Calculated work function and mean nearest-neighbour distance of films with (10-10) faces

The 10 films with (10-10) faces considered here were each calculated with PBE, using Quantum ESPRESSO 7.5, and their work function and mean nearest-neighbour distance are collected in the table.

| crystal | crystal structure | film | work function (eV) | mean nearest-neighbour distance (Å) |
|---|---|---|---|---|
| Cu3Ag2Au3Sb4(10-10) | – | 11 Å, Ag at the surface | 4.48 | 2.6586 |
| Ta2NbN3(10-10) | P-62m | 17.7 Å | 4.45 | 2.1925 |
| MoGe(10-10) | P6/mmm | 15.6 Å | 4.24 | 2.6293 |
| Hf2S(10-10) | P6_3/mmc | 11.7 Å | 3.93 | 2.5908 |
| HfMoP(10-10) | P-62m | 18.0 Å | 3.89 | 2.5667 |
| Na3In2Hg4(10-10) | – | 14 Å, In at the surface | 3.83 | 3.0981 |
| Sc2Al(10-10) | P6_3/mmc | 12.7 Å | 3.70 | 2.8786 |
| Ti2O(10-10) | CdI2 type | 10.3 Å | 3.61 | 2.0808 |
| YAgPb(10-10) | P-62m | 6.5 Å | 3.28 | 2.9870 |
| ScGaN2(10-10) | R-3m | 4.5 Å | 3.02 | 1.9432 |

The data do not indicate a systematic dependence of the mean nearest-neighbour distance on the work function. Of all entries, Cu3Ag2Au3Sb4(10-10) has the largest work function and ScGaN2(10-10) the smallest work function, at 4.48 eV and 3.02 eV respectively.